Calcium-doped crystals that contain oxygen and their gap between filled and empty levels, distance to the site's neighbours and change in volume per atom

We calculated the gap between filled and empty levels, distance to the site's neighbours and change in volume per atom of 12 calcium-doped crystals that contain oxygen with PBEsol, using Quantum ESPRESSO, and the results are collected in the table.

| crystal | crystal structure | defect | gap between filled and empty levels (eV) | mean distance to neighbours (Å) | change in volume (%) |
|---|---|---|---|---|---|
| Sr2ZrHfO6 | I4/m | Ca-doped, cell of 30 atoms | 4.0 | 2.67 | −0.898 |
| Ba3SrNb2O9 | P-3m1 | Ca-doped, cell of 30 atoms | 2.9 | 2.88 | −1.110 |
| BaTiO3 | R3m | Ca-doped, cell of 45 atoms | 2.3 | 2.79 | −1.180 |
| Sr3Ti2O7 | I4/mmm | Ca-doped, cell of 48 atoms | 1.9 | 2.73 | −0.427 |
| Sr4As2O | I4/mmm | Ca-doped, cell of 35 atoms | 1.1 | 2.70 | −0.502 |
| SnO2 | P4_2/mnm | Ca-doped, cell of 24 atoms | 0.0 | 2.24 | 3.516 |
| BaNaSrClO6 | F-43m | Ca-doped, cell of 40 atoms | 0.0 | 2.24 | 1.544 |
| Na6S2ClO8F | Fm-3m | Ca-doped, cell of 36 atoms | 0.0 | 2.37 | 2.199 |
| Sc2ZnO4 | R3m | Ca-doped, cell of 28 atoms | 0.0 | 2.33 | 1.728 |
| YAsO4 | I4_1/a | Ca-doped, cell of 24 atoms | 0.0 | 2.40 | 1.162 |
| LiNbO2 | P6_3/mmc | Ca-doped, cell of 32 atoms | 0.0 | 2.22 | 3.602 |
| YAlO3 | Imma | Ca-doped, cell of 40 atoms | 0.0 | 2.38 | 0.042 |

As a rule, though not a strict one, the crystals with a larger distance to the site's neighbours are those with a smaller change in volume per atom. The tendency does not always hold. For Ca-doped Sr3Ti2O7 the distance to the site's neighbours is 2.73 Å, for Ca-doped Sr2ZrHfO6 it is 2.67 Å. The change in volume per atom of Ca-doped Sr3Ti2O7 is −0.427 %, which is larger than the −0.898 % of Ca-doped Sr2ZrHfO6.